For 19 point defects in crystals that contain silicon, the distance to the site's neighbours and change in volume per atom were computed with PET-OMat-S using UPET 0.3.1, and the results are given in the table.

```
crystal,crystal structure,defect,mean distance to neighbours (Å),change in volume (%)
Si3Ge,P3m1,11.1% As,2.45,-0.1
Si5GeSn2,Pm,"In-doped, cell of 32 atoms",2.63,1.5
Zr5Si3,P6_3/mcm,"Sn-doped, cell of 32 atoms",3.01,1.5
W2MoSi6,C222,12.5% Nb,2.65,0.6
Si5GeSn4,R3m,20% P,2.54,0.6
CdSi2SnO7,C2,"In-doped, cell of 33 atoms",2.05,4.2
Si5Ge3,R3m,"In-doped, cell of 48 atoms",2.58,0.9
Si4Ge3C,P-43m,"N-doped, cell of 32 atoms",1.99,-4.9
Si2GeN4,Cc,12.5% B,1.61,-2.4
Si3N4,P6_3/m,8.33% Pb,2.06,5.4
BaSi2,Pnma,"Ti-doped, cell of 24 atoms",2.60,-0.5
SiGeSn,P3m1,25% Ga,2.52,-3.5
LaRu3Si2,P6/mmm,16.7% Sb,2.68,2.8
HfTiSi2,Pmc2_1,25% Zr,2.76,2.1
PdPtSi2,Cc,12.5% Ga,2.66,0.8
Zr3HfSi8,C222,16.7% W,2.94,-2.9
Si3C,P3m1,8.33% N,2.03,0.0
YSi2,P6/mmm,25% Ge,2.43,3.7
SiGe3,Cm,"Al-doped, cell of 32 atoms",2.45,0.3
```

Values of the distance to the site's neighbours extend from 3.01 Å in the case of Sn-doped Zr5Si3 to 1.61 Å in the case of Si2GeN4 with 12.5% B. A trend linking the distance to the site's neighbours to the change in volume per atom cannot be discerned among these values. In terms of distance to the site's neighbours, In-doped CdSi2SnO7 (2.05 Å) and Si3C with 8.33% N (2.03 Å) are almost indistinguishable. Their change in volume per atom, however, is 4.2 % and 0.0 % respectively.